Calculated with r2SCAN in VASP, the minimum direct gap and effective hole mass of 10 crystals of four elements are set out below. The geometries were taken from an earlier relaxation with PBE. The mean atomic mass requires no calculation, being determined by the formula.

| crystal | minimum direct gap (eV) | hole mass (mₑ) | mean atomic mass (u) |
|---|---|---|---|
| AlIn5As4P2 (Pm) | 0.432 | 0.09 | 80 |
| Sn2Pb3SeS4 (Cm) | 0.300 | 0.10 | 107 |
| Al2In5As3P4 (R3m) | 0.716 | 0.19 | 70 |
| AlGa2AsP2 (P3m1) | 1.523 | 0.21 | 51 |
| GaInBN3 (P3m1) | 1.041 | 0.47 | 40 |
| ScGaBN3 (P3m1) | 2.639 | 0.70 | 28 |
| Na2LaLuS4 (C2/m) | 2.940 | 0.70 | 61 |
| Cs6IBrO2 (P4/mmm) | 0.666 | 1.03 | 104 |
| Sr3Hf2SnO9 (P4/mmm) | 3.759 | 1.37 | 59 |
| TiSiSn2O8 (C2/m) | 2.240 | 1.67 | 37 |

At 1.67 mₑ, the effective hole mass of TiSiSn2O8 is the largest in the table. The effective hole mass of AlIn5As4P2, at 0.09 mₑ, is the smallest. Crystals with a larger effective hole mass tend to have a larger minimum direct gap as well. Cs6IBrO2 is an exception: its effective hole mass is larger than that of AlGa2AsP2 (1.03 mₑ against 0.21 mₑ), yet its minimum direct gap is smaller (0.666 eV against 1.523 eV). For the 3 crystals that contain oxygen, the effective hole mass averages 1.36 mₑ. The remaining entries average 0.35 mₑ.